Using the unnamed code with r2SCAN, the minimum direct gap, lattice parameter b and lattice parameter a were calculated for each of 6 crystals of space group Pmm2 that contain chlorine, and the table records the results.

<table>
<tr><th>crystal</th><th>minimum direct gap (eV)</th><th>b (Å)</th><th>a (Å)</th></tr>
<tr><td>Cs2Pb2IBr2Cl3</td><td>1.971</td><td>6.1734</td><td>5.643</td></tr>
<tr><td>Cs2Cd2Br3Cl3</td><td>1.738</td><td>7.6368</td><td>5.408</td></tr>
<tr><td>Cs2Ca2Br3Cl3</td><td>5.435</td><td>7.8593</td><td>5.571</td></tr>
<tr><td>Cs2Sn2Br3Cl3</td><td>1.137</td><td>8.1408</td><td>5.703</td></tr>
<tr><td>Cs2Pb2Br3Cl3</td><td>2.228</td><td>8.1759</td><td>5.808</td></tr>
<tr><td>Cs2Ba2Br3Cl3</td><td>4.847</td><td>8.7205</td><td>6.065</td></tr>
</table>

On the whole, the lattice parameter b was larger where the lattice parameter a was larger. For Cs2Pb2IBr2Cl3 compared with Cs2Cd2Br3Cl3, the tendency was reversed. The lattice parameter a was 5.643 Å against 5.408 Å, while the lattice parameter b was 6.1734 Å against 7.6368 Å, so Cs2Pb2IBr2Cl3 had the larger lattice parameter a and still the smaller lattice parameter b. The largest lattice parameter a in the table belonged to Cs2Ba2Br3Cl3, at 6.065 Å, while Cs2Cd2Br3Cl3 had the smallest lattice parameter a, at 5.408 Å.